This table gives calculated minimum direct gap and mean nearest-neighbour distance for 9 crystals of two elements. The calculations used PBE+D3(BJ) and were run in VASP 6.6.1. The mean atomic mass comes straight from the formula, not from the calculations.

| crystal | structure | mean atomic mass (u) | minimum direct gap (eV) | mean nearest-neighbour distance (Å) |
|---|---|---|---|---|
| Na2S | antifluorite | 26.01 | 2.65 | 2.78 |
| Sb2O5 | Cmcm | 46.22 | 0.55 | 1.99 |
| CdBr2 | P6_3mc | 90.74 | 2.79 | 2.80 |
| Mg2Si | antifluorite | 25.56 | 2.11 | 2.71 |
| WO2 | R3m | 71.95 | 1.51 | 2.05 |
| SnO | Pmn2_1 | 67.35 | 1.88 | 2.15 |
| PtO2 | CdI2 type | 75.69 | 1.90 | 2.04 |
| SeS | P2 | 55.52 | 1.07 | 2.19 |
| Mg3As2 | Pn-3m | 44.55 | 0.88 | 2.65 |

There is a clear tendency here. Where the minimum direct gap is larger, the mean nearest-neighbour distance is usually larger too. PtO2 and Mg3As2 run the other way. The minimum direct gap of PtO2, at 1.90 eV, is larger than the 0.88 eV of Mg3As2, yet the mean nearest-neighbour distance of PtO2 is smaller, at 2.04 Å against 2.65 Å. CdBr2 has the largest mean nearest-neighbour distance in the table, at 2.80 Å. Sb2O5 has the smallest mean nearest-neighbour distance, at 1.99 Å.